**Point defects in crystals that contain sulfur: distance to the site's neighbours and change in volume per atom**

The table below lists the distance to the site's neighbours and change in volume per atom of 8 point defects in crystals that contain sulfur, all calculated with optB88-vdW in CP2K.

```
crystal   crystal structure                                           defect  mean distance to neighbours (Å)  change in volume (%)
NbWSe3S                P3m1                                         16.7% Bi                             3.04                 2.462
Nb2WMoS8               Pmm2                       In-doped, cell of 24 atoms                             2.60                 2.604
NbWTe2S2              P-6m2                       Re-doped, cell of 24 atoms                             2.45                 0.523
HfWTe3S                P3m1                        V-doped, cell of 24 atoms                             2.50                -2.275
HfS2              CdI2 type  8.33% N, +3% biaxial strain in the (0001) plane                             2.06                -2.778
Cd6Se5S                  Cm                                           10% Cl                             2.82                 1.503
TiS2               I4_1/amd                       Sb-doped, cell of 24 atoms                             2.63                 4.407
TaS2               P6_3/mmc                        P-doped, cell of 24 atoms                             2.48                -0.647
```

The largest change in volume per atom in the table belongs to Sb-doped TiS2, at 4.407 %, and the smallest to HfS2 with 8.33% N, at -2.778 %. As a general trend, a crystal with a larger change in volume per atom tends to have a larger distance to the site's neighbours too. The trend does not hold for In-doped Nb2WMoS8 and Cd6Se5S with 10% Cl. Although the change in volume per atom of In-doped Nb2WMoS8 is larger (2.604 % against 1.503 %), its distance to the site's neighbours of 2.60 Å is smaller than the 2.82 Å of Cd6Se5S with 10% Cl.